## Calculated mean nearest-neighbour distance, density, maximum zone-centre phonon frequency without LO shift and minimum optical phonon frequency of crystals of space group P-3m1

Every value in the table below is a calculated one: Quantum ESPRESSO was used with PBE to obtain the mean nearest-neighbour distance, density, maximum zone-centre phonon frequency without LO shift and minimum optical phonon frequency of 14 crystals of space group P-3m1.

\begin{tabular}{lrrrr}
\hline
crystal & mean nearest-neighbour distance (Å) & density (g/cm³) & max. phonon at Γ, no LO shift (cm⁻¹) & min. optical phonon at Γ (cm⁻¹) \\
\hline
K2PtC2 & 2.1266 & 4.0 & 1785 & 52 \\
Sr2H3I & 2.6678 & 4.2 & 928 & 68 \\
Na2LiFeF6 & 2.0516 & 2.8 & 619 & -117 \\
HfTi2CN2 & 2.1782 & 8.2 & 605 & 125 \\
Sc2InN3 & 2.2697 & 5.7 & 599 & 112 \\
TiMoN2 & 2.1462 & 7.2 & 593 & 222 \\
Li2Mg2Pb2O5 & 2.2256 & 6.9 & 584 & 35 \\
K2LiFeF6 & 2.1599 & 2.8 & 573 & -30 \\
Cs2LiFeF6 & 2.2245 & 4.0 & 529 & 30 \\
In2O3 & 2.1725 & 7.1 & 486 & 89 \\
SrZn2N2 & 2.2509 & 5.9 & 437 & 121 \\
Mg2CdAs2 & 2.7184 & 4.6 & 260 & 53 \\
CaCd2P2 & 2.7077 & 4.8 & 240 & 74 \\
CaCd2As2 & 2.8090 & 5.5 & 176 & 62 \\
\hline
\end{tabular}

- If we separate out the 3 crystals that contain iron, their density averages 3.2 g/cm³, against 5.8 g/cm³ for the others.
- Crystals with a higher density tend to have a higher minimum optical phonon frequency as well, although the trend is not strict.
- One exception is worth pointing out: Li2Mg2Pb2O5 has a higher density than Sr2H3I (6.9 g/cm³ against 4.2 g/cm³), but its minimum optical phonon frequency is lower, 35 cm⁻¹ compared with 68 cm⁻¹.

A negative value in the phonon table should not be read as a real frequency below zero. It stands for an imaginary frequency, and that is a sign that the structure is unstable in this form. A word of caution: calculations like these say nothing about whether every crystal here can be made, and some of them are known only on paper.